We ran LDA in CP2K on 16 crystals that contain titanium. What came out is the mean nearest-neighbour distance and maximum zone-centre phonon frequency without LO shift you see in the table.

| crystal | mean nearest-neighbour distance (Å) | max. phonon at Γ, no LO shift (cm⁻¹) |
|---|---|---|
| TiH2 (fluorite) | 1.877 | 1344.1 |
| Ti2N2O (Cmc2_1) | 1.827 | 900.0 |
| TiSiC2 (P-4m2) | 1.919 | 780.2 |
| Ti2SiO2 (I-4m2) | 1.947 | 693.5 |
| Ti3CdC (Pm-3m) | 2.250 | 688.5 |
| ZrTi2N (Cmmm) | 2.088 | 666.5 |
| TiO2 (I4_1/amd) | 1.912 | 650.0 |
| TiSi (Pnma) | 2.446 | 467.8 |
| TiVSi2 (P4/mmm) | 2.442 | 451.7 |
| Ti3MoSi4 (Pmmm) | 2.538 | 413.7 |
| TiS2 (P-3m1) | 2.382 | 393.1 |
| TiSi (Cmmm) | 2.598 | 369.9 |
| TiSiS2 (Pmm2) | 2.425 | 334.9 |
| TiVGe2 (P4/mmm) | 2.491 | 332.7 |
| TiAsCl (P3m1) | 2.465 | 328.6 |
| TiAs (rock salt) | 2.540 | 287.6 |

The maximum zone-centre phonon frequency without LO shift runs from 287.6 cm⁻¹ for TiAs up to 1344.1 cm⁻¹ for TiH2. The maximum zone-centre phonon frequency without LO shift and the mean nearest-neighbour distance mostly pull in opposite directions. The crystals with the higher maximum zone-centre phonon frequency without LO shift tend to have the smaller mean nearest-neighbour distance. Here's an exception. The maximum zone-centre phonon frequency without LO shift of TiSi (Pnma), 467.8 cm⁻¹, is higher than the 393.1 cm⁻¹ of TiS2. Even so, the mean nearest-neighbour distance of TiSi (Pnma) is larger: 2.446 Å, where TiS2 has 2.382 Å.